Volume per atom, formation energy and maximum zone-centre phonon frequency without LO shift for a set of crystals of space group P-6m2

The table below lists the volume per atom, formation energy and maximum zone-centre phonon frequency without LO shift of 13 crystals of space group P-6m2, calculated with SevenNet-l3i5 in SevenNet.

```
crystal,volume per atom (Å³),formation energy (eV/atom),"max. phonon at Γ, no LO shift (cm⁻¹)"
Cu3SeS2,18.09,-0.1749,347.8
Zn2PCl,21.36,-0.2346,246.0
Al2Co3Rh3,12.91,-0.3242,309.8
InNi4Si,12.31,-0.2246,308.1
SrLi4CS,17.87,-0.1826,531.6
Cd3AsP,25.99,-0.0149,268.3
ZrNbN2,11.51,-1.3963,725.5
LiAl2AgO4,10.67,-2.2522,907.5
Zn2PH,16.72,0.2478,325.3
LiY6Ag,28.87,0.0824,251.1
Hf6BiSb,22.23,-0.1342,121.7
Sc6BiSb,23.28,-0.4365,206.1
Na6GeO,22.18,-0.2753,261.8
```

The highest maximum zone-centre phonon frequency without LO shift in the table belongs to LiAl2AgO4 and the lowest maximum zone-centre phonon frequency without LO shift to Hf6BiSb. In most cases, the crystals whose maximum zone-centre phonon frequency without LO shift is higher are those whose volume per atom is smaller. One exception is Cu3SeS2, whose maximum zone-centre phonon frequency without LO shift of 347.8 cm⁻¹ is higher than the 308.1 cm⁻¹ of InNi4Si, whilst its volume per atom, 18.09 Å³, is larger than 12.31 Å³. Cd3AsP is another exception. Its maximum zone-centre phonon frequency without LO shift of 268.3 cm⁻¹ is higher than the value of 246.0 cm⁻¹ for Zn2PCl, yet its volume per atom, 25.99 Å³, is larger than that of Zn2PCl (21.36 Å³).